For 17 films that contain nitrogen, the mean nearest-neighbour distance, band gap, surface energy and electron affinity were calculated with PBE using VASP 6.6.1. The results are tabulated below.

```
crystal,crystal structure,film,mean nearest-neighbour distance (Å),band gap (eV),surface energy (J/m²),electron affinity (eV)
AlN(110),zinc blende,14.0 Å,1.872,2.7,2.237,2.96
HfGeN2O(010),Cc,6.2 Å,1.827,1.8,1.343,3.16
GaInN2(100),Pmn2_1,5.1 Å,1.958,0.5,1.351,4.74
MgSiN2(100),Pna2_1,10.6 Å,1.789,2.1,1.862,2.64
Sc3InN4(010),P2_1/m,8.1 Å,2.140,0.7,2.310,3.03
NaNO2(010),Imm2,13.7 Å,1.564,1.9,0.311,4.35
AlGa2In3N6(10-10),P31m,5.1 Å,1.945,0.6,1.295,4.62
YSc2N3(010),Immm,9.4 Å,2.237,0.2,1.034,3.17
Sc5InN6(010),Cmmm,6.8 Å,2.216,0.8,1.159,2.99
ScInN2(10-10),R-3m,3.8 Å,2.138,0.4,1.535,4.04
GaIn2N3(100),I-4m2,6.9 Å,2.037,0.6,1.322,4.72
AlGaPN(11-20),P3m1,3.5 Å,1.932,2.4,0.292,3.14
Al2GaInN4(100),I-4,9.2 Å,1.885,0.5,2.414,4.28
AlGa2P2N(010),Cm,5.5 Å,2.056,0.8,0.853,4.60
ScAlN2(110),P4/mmm,4.3 Å,2.052,1.0,1.022,2.53
CaCN2(11-20),R-3m,3.7 Å,1.502,3.5,0.492,1.96
InAlN2(11-20),P3m1,8.3 Å,1.931,0.9,1.292,4.33
```

CaCN2(11-20) came out with the largest band gap (3.5 eV), while YSc2N3(010) had the smallest band gap (0.2 eV). In most cases, a crystal with a larger band gap showed a smaller mean nearest-neighbour distance. Against this tendency, the mean nearest-neighbour distance of ScAlN2(110) (2.052 Å) was larger than that of Al2GaInN4(100) (1.885 Å), even though ScAlN2(110) had the larger band gap (1.0 eV against 0.5 eV). For Sc5InN6(010) and GaInN2(100) the tendency did not hold either. The band gap was 0.8 eV for Sc5InN6(010) and 0.5 eV for GaInN2(100), so the band gap of Sc5InN6(010) was larger. The mean nearest-neighbour distance was 2.216 Å for Sc5InN6(010) and 1.958 Å for GaInN2(100), so the mean nearest-neighbour distance of Sc5InN6(010) was larger.